We calculate c-axis Drude plasma energy, formation energy and density for 9 crystals that contain silicon with r2SCAN, using the unnamed plane-wave code, and list them below. The calculations do not produce the mean atomic mass. The formula determines it.

| crystal | c-axis Drude plasma energy (eV) | formation energy (eV/atom) | mean atomic mass (u) | density (g/cm³) |
|---|---|---|---|---|
| TaNi2Si2 (I4/mmm) | 4.57 | -0.51 | 70.9 | 9.31 |
| HfNi2Si2 (I4/mmm) | 6.72 | -0.77 | 70.4 | 8.76 |
| WSiC2 (R3m) | 2.67 | 0.24 | 59.0 | 8.43 |
| NbNi2Si2 (I4/mmm) | 4.23 | -0.60 | 53.3 | 6.93 |
| ZrNi2Si2 (I4/mmm) | 6.51 | -0.85 | 53.0 | 6.48 |
| Ti3MoSi2 (P-3m1) | 4.09 | -0.60 | 49.3 | 5.54 |
| MoSiC2 (R3m) | 2.00 | 0.22 | 37.0 | 5.30 |
| NbSiC2 (R3m) | 3.67 | 0.02 | 36.3 | 4.89 |
| VSiC2 (R3m) | 3.53 | -0.04 | 25.8 | 3.92 |

Of all entries, HfNi2Si2 has the highest c-axis Drude plasma energy, 6.72 eV, and MoSiC2 the lowest, 2.00 eV. Across the table, c-axis Drude plasma energies and formation energies mostly move in opposite directions. Exceptions exist, among them TaNi2Si2 and Ti3MoSi2. The c-axis Drude plasma energy of TaNi2Si2 is higher (4.57 eV versus 4.09 eV), while its formation energy is higher (-0.51 eV/atom versus -0.60 eV/atom). The mean c-axis Drude plasma energy is 5.51 eV for the 4 crystals that contain nickel and 3.19 eV for all others.